## Table of electron affinity and ionisation energy for sheets that contain sulfur

This table collects the calculated electron affinity and ionisation energy of 6 sheets that contain sulfur. All values come from optB86b-vdW calculations carried out in VASP.

| crystal | form | electron affinity (eV) | ionisation energy (eV) |
|---|---|---|---|
| SnS2 | 3 layers | 5.52 | 6.832 |
| HfS2 | single layer | 5.26 | 6.472 |
| MoS2 | single layer | 4.33 | 6.089 |
| WMoS4 | single layer | 4.20 | 5.977 |
| WS2 | single layer | 3.96 | 5.860 |
| SnS | single layer | 3.31 | 4.675 |

Without a single exception, a crystal ranked higher by ionisation energy is also ranked higher by electron affinity. The values of electron affinity span the interval between SnS, with 3.31 eV, and SnS2, with 5.52 eV.